Computed maximum shift of a host atom and defect formation energy for a set of point defects in crystals that contain copper

The table lists the maximum shift of a host atom and defect formation energy of 15 point defects in crystals that contain copper, calculated with PET-OMat-S in UPET 0.3.1.

```
crystal    crystal structure                                                                          defect  max. shift of a host atom (Å)  defect formation energy (eV)
Ga2CuAgO4              P-6m2                                               Ga interstitial, cell of 33 atoms                          1.812                           2.3
CuSe2                   Pnnm                                             Se-on-Cu antisite, cell of 24 atoms                          0.166                           1.1
Cu                       hcp                                                H interstitial, cell of 37 atoms                          0.037                           0.3
Be3Cu                   C2/m                                      Be vacancy (site 1 of 3), cell of 23 atoms                          0.213                           0.7
TiNiCu                  I4mm                                             Ti-on-Cu antisite, cell of 27 atoms                          0.174                           1.3
Al2CuO4                 Imma                                      Al vacancy (4-fold site), cell of 27 atoms                          0.305                           7.9
CoNiCu                  P3m1                                             Ni-on-Co antisite, cell of 27 atoms                          0.011                          −0.1
Mg2Cu3Au                R-3m  Mg-on-Au antisite, −0.75% biaxial strain in the (0001) plane, cell of 24 atoms                          0.091                           0.8
CuPd               CsCl type                                                    Cu vacancy, cell of 31 atoms                          0.051                           1.3
AlNiCu                  P3m1                                             Al-on-Ni antisite, cell of 27 atoms                          0.111                          −0.5
YCu3Te3                  R-3                                                     Y vacancy, cell of 27 atoms                          0.317                           3.2
NbCuPd6               P4/mmm                     Cu-on-Pd antisite (next to 4 Cu and 8 Pd), cell of 32 atoms                          0.034                           0.1
Cu5Pt                   Cmmm                               Pt-on-Cu antisite (site 3 of 3), cell of 36 atoms                          0.072                          −0.3
Cu2AgPd               P4/mmm                                                    Pd vacancy, cell of 31 atoms                          0.058                           1.6
AlCu                     P-1                            Al vacancy (next to 3 Al and 8 Cu), cell of 29 atoms                          0.219                           1.5
```

The maximum shift of a host atom and the defect formation energy broadly increase together across the table. The trend does not hold for the Be vacancy in Be3Cu against the Pd vacancy in Cu2AgPd. Although the Be vacancy in Be3Cu has a larger maximum shift of a host atom, 0.213 Å compared with 0.058 Å, its defect formation energy of 0.7 eV is lower than the 1.6 eV of the Pd vacancy in Cu2AgPd. All defects are taken as neutral, and their energies are for atoms exchanged with the pure elements.